Here we compare 8 films with (110) faces by their minimum direct gap, ionisation energy and electron affinity. The values are not measured but calculated, with optB88-vdW in SIESTA 5.4.2.

```
crystal	crystal structure	film	minimum direct gap (eV)	ionisation energy (eV)	electron affinity (eV)
CdTe(110)	–	14 Å, Te at the surface	1.13	5.206	4.08
ZrSnS4(110)	Imma	10.3 Å	0.92	6.197	5.28
Si(110)	diamond	15.4 Å, H-capped	1.02	4.906	3.89
Cd3Te2S(110)	–	14 Å, S at the surface	0.82	5.310	4.49
SiC(110)	zinc blende	12.3 Å, H-capped	1.99	5.307	3.33
LiCl(110)	rock salt	10.7 Å	5.19	6.691	1.50
Cd3Te2Se(110)	–	14 Å, Se at the surface	0.96	5.375	4.42
CdSnP2(110)	I-42d	8.3 Å	0.97	5.349	4.49
```

Of all the crystals listed, LiCl(110) has the largest minimum direct gap (5.19 eV) and Cd3Te2S(110) the smallest (0.82 eV). There is a tendency for electron affinity and minimum direct gap to run in opposite directions: a larger electron affinity generally comes with a smaller minimum direct gap. The tendency has exceptions. One is CdTe(110), which has a larger electron affinity than Si(110) (4.08 eV against 3.89 eV) but a minimum direct gap of 1.13 eV, larger than the 1.02 eV of Si(110). The 4 crystals that contain cadmium have a mean minimum direct gap of 0.97 eV, the others one of 2.28 eV.